Band gaps of crystals that contain selenium

Using GPAW 26.7.0 at the TASK level, the band gaps were computed for 15 crystals that contain selenium, and the table below reports them. A prior relaxation with PBE+D3(BJ) provided the crystal structures on which these calculations are based. The mean atomic mass is not a calculated result. It follows directly from the chemical formula.

```
crystal            band gap (eV)  mean atomic mass (u)
Mo4TeSe3S4 (P3m1)            0.0                 73.05
Hf2Sn2Se3S5 (Cm)             0.2                 82.63
ZrPtSe2S2 (C2/m)             0.2                 84.73
Sb3AsTe3Se3 (Cm)             0.2                105.99
Sb2Se3 (R-3m)                0.3                 96.09
Sb6Te4Se3S2 (Cm)             0.3                102.80
Mo2TeSe2S (P3m1)             0.5                 84.92
HfSe2 (Pa-3)                 0.7                112.14
ZrSe2 (CdI2 type)            0.7                 83.06
Mo2TeSe3 (P3m1)              0.9                 92.74
GaIn3TeSe3 (P3m1)            1.3                 97.34
InSe (C2/m)                  1.3                 96.90
InSe (R3m)                   1.3                 96.90
Al4Se3S3 (P2/m)              1.7                 44.10
GaSe (R3m)                   2.0                 74.35
```

Looking at the band gap column, GaSe stands at the top with 2.0 eV, whereas Mo4TeSe3S4, at 0.0 eV, has the smallest band gap of the table. In this table, band gap and mean atomic mass show no clear relation to each other. If the crystals that contain indium are taken separately, their 3 values of band gap average 1.3 eV, whereas the others average 0.6 eV.